The following table gives the gap between filled and empty levels and defect formation energy for 7 point defects in crystals that contain silicon. These values come from PBEsol calculations carried out in VASP.

| crystal | crystal structure | defect | gap between filled and empty levels (eV) | defect formation energy (eV) |
|---|---|---|---|---|
| SiGe | Imm2 | Ge-on-Si antisite (site 5 of 5), cell of 30 atoms | 0.270 | 0.010 |
| Si3Ge3N8 | P-6 | N-on-Ge antisite, cell of 28 atoms | 0.131 | 6.963 |
| SiGe5 | Imm2 | Ge vacancy (next to 3 Ge and 1 Si), cell of 29 atoms | 0.000 | 2.797 |
| Si2Ge | C2/m | Ge vacancy, −3% biaxial strain in the (001) plane, cell of 35 atoms | 0.000 | 2.640 |
| Si4Ge3Sn | Cm | Sn vacancy, cell of 31 atoms | 0.000 | 2.271 |
| Si7Ge5 | Cm | Si vacancy (site 6 of 7), cell of 35 atoms | 0.000 | 2.800 |
| Si3Ge5Sn2 | I-4m2 | Sn vacancy, cell of 29 atoms | 0.000 | 2.137 |

The highest defect formation energy in the set belongs to the N-on-Ge antisite in Si3Ge3N8, at 6.963 eV, while the Ge-on-Si antisite in SiGe has the lowest defect formation energy, at 0.010 eV. No systematic trend connects the defect formation energy with the gap between filled and empty levels in the table.

Energies are given for neutral defects, with the pure elements as the source and sink of exchanged atoms.